**Table of maximum gap near the Fermi level and substitution energy for germanium-doped crystals**

This table collects maximum gap near the Fermi level and substitution energy for 11 germanium-doped crystals, all obtained from r2SCAN+rVV10 calculations in VASP 6.6.1.

| crystal | crystal structure | defect | max. gap near the Fermi level (eV) | substitution energy (eV) |
|---|---|---|---|---|
| Bi4Sb2Te8S | C2/m | Ge-doped, cell of 30 atoms | 0.454 | 0.90 |
| Bi3SbTe5Se | Cm | Ge-doped, cell of 40 atoms | 0.468 | 0.55 |
| ZrS2 | CdI2 type | Ge-doped, cell of 27 atoms | 0.478 | 4.49 |
| Bi3SbTe6 | R3m | Ge-doped, cell of 40 atoms | 0.507 | 0.83 |
| Bi4Sb2Te9 | C2/m | Ge-doped, cell of 30 atoms | 0.514 | 0.54 |
| WTe2 | P6_3/mmc | Ge-doped, cell of 24 atoms | 0.519 | 1.76 |
| HgSe | P3_221 | Ge-doped, cell of 24 atoms | 0.568 | 0.59 |
| MoS2 | P6_3/mmc | Ge-doped, cell of 24 atoms | 0.582 | 5.33 |
| PdN2O6 | P2_1/c | Ge-doped, cell of 36 atoms | 0.744 | -1.39 |
| Sb2S3 | Pnma | Ge-doped, cell of 40 atoms | 0.941 | 1.74 |
| HgCN2 | P2_1/c | Ge-doped, cell of 32 atoms | 1.831 | 1.02 |

No clear relation between the substitution energy and the maximum gap near the Fermi level is apparent in these data.

Defect energies are for neutral defects, with atoms exchanged with the pure elements.